Effective electron mass and volume per atom of crystals that contain tellurium

For 8 crystals that contain tellurium, we calculated the effective electron mass and volume per atom with LDA as implemented in CP2K 2026.2. The calculations do not provide the mean atomic mass. It is obtained from the formula of each crystal.

```
crystal      structure  electron mass (mₑ)  mean atomic mass (u)  volume per atom (Å³)
Zn5TeSe4         I-4m2                 0.1                    77                 22.88
MgZn2Cd3Te6       P31m                 0.1                   105                 31.34
AlInTeSe          P3m1                 0.1                    87                 29.08
Mg3Te2Se          Imm2                 0.2                    68                 30.50
Mg4TeSe3            Cm                 0.2                    58                 27.59
Al2CdTe4           I-4                 0.3                    97                 30.97
LaYTe3            P3m1                 0.3                   122                 33.16
ScSbTe3           P3m1                 1.6                   110                 33.68
```

The largest volume per atom in the table belongs to ScSbTe3, at 33.68 Å³, and the smallest volume per atom to Zn5TeSe4, at 22.88 Å³. A higher mean atomic mass generally goes with a larger volume per atom, although not in every case.

Zn5TeSe4 and Mg3Te2Se run against this tendency. Zn5TeSe4 has the higher mean atomic mass of the two (77 u against 68 u), yet its volume per atom is smaller (22.88 Å³ against 30.50 Å³). A mean volume per atom of 27.51 Å³ is found for the 4 crystals that contain selenium, while the other crystals average 32.29 Å³.